**Calculated volume per atom, density and effective electron mass for crystals of space group Cm that contain nitrogen**

Calculations with PBEsol in VASP gave the volume per atom, density and effective electron mass of 10 crystals of space group Cm that contain nitrogen, which are collected in the table.

```
crystal	volume per atom (Å³)	density (g/cm³)	electron mass (mₑ)
Al3In2P4N	19.8	3.75	0.16
YGa4InN6	12.8	6.10	0.14
Y3Ga2InN6	12.5	6.68	0.17
ScAl3GaInN6	11.9	4.57	0.24
Al2GaInN4	11.9	5.14	0.19
Al2Ga3InN6	11.7	5.47	0.19
Sc4InBN6	11.3	4.78	0.64
YSc2AlGaN5	11.1	5.19	0.36
AlIn2B3N6	10.6	4.85	0.31
Sc4AlGa2InN8	10.6	5.61	0.41
```

A plot of the effective electron mass against the density for these crystals would show no clear trend. The density of Sc4InBN6 is 4.78 g/cm³ and that of AlIn2B3N6 is 4.85 g/cm³, almost equal. Their effective electron mass, however, differs clearly: 0.64 mₑ against 0.31 mₑ. Of all entries, Y3Ga2InN6 has the highest density (6.68 g/cm³) and Al3In2P4N the lowest (3.75 g/cm³).